# Table of mean nearest-neighbour distance and surface energy for films with (001) faces

For 9 films with (001) faces, the table gives the mean nearest-neighbour distance and surface energy as calculated with MACE-MPA-0 in MACE 0.3.16.

```
crystal	crystal structure	film	mean nearest-neighbour distance (Å)	surface energy (J/m²)
Mg2Zn(001)	C2/c	7.5 Å	2.9328	0.55
ZrTiO4(001)	P2/c	10.2 Å	1.9543	0.94
CoPdSiGe(001)	P2_1	14.1 Å	2.3406	0.99
BaZrS3(001)	Pnma	14.1 Å	2.6021	0.45
Al2Cu(001)	P2/m	13.1 Å	2.6249	0.87
CaBr2(001)	rutile	6.6 Å	2.8095	0.36
Hf3C2N(001)	I4/mmm	6.9 Å	2.2507	1.94
CoNiSi4(001)	C2/m	12.9 Å	2.3036	1.64
Cr(001)	bcc	4.2 Å	2.4693	3.21
```

Where the surface energy is higher, the mean nearest-neighbour distance is usually smaller. Not all crystals follow this. Cr(001) has a higher surface energy than ZrTiO4(001) (3.21 J/m² against 0.94 J/m²) but a larger mean nearest-neighbour distance (2.4693 Å against 1.9543 Å).